# Computed volume per atom and density of crystals that contain thallium

We computed volume per atom and density with PBE+D3(BJ) in the unnamed code for 7 crystals that contain thallium, and the table gives the results.

```
crystal	volume per atom (Å³)	density (g/cm³)
AlTlTeO2 (R3m)	16.84	7.71
TlPt (P6/mmm)	23.47	14.13
Tl2Te2O (P-3m1)	24.75	9.12
TlCl (CsCl type)	30.06	6.62
TlBr (CsCl type)	31.52	7.49
TlCl (rock salt)	33.76	5.90
TlBr (rock salt)	38.91	6.07
```

As a rule, crystals with a higher density here have a smaller volume per atom, though not every pair follows it. The tendency does not hold for TlPt compared with AlTlTeO2. Although the density of TlPt is higher, at 14.13 g/cm³ against 7.71 g/cm³, its volume per atom of 23.47 Å³ is larger than the 16.84 Å³ of AlTlTeO2. The mean atomic mass is 200 u for TlPt and 78 u for AlTlTeO2. These heavier atoms are what make TlPt the denser crystal, despite its larger volume per atom. The largest volume per atom in the table belongs to TlBr (rock salt) (38.91 Å³), the smallest to AlTlTeO2 (16.84 Å³).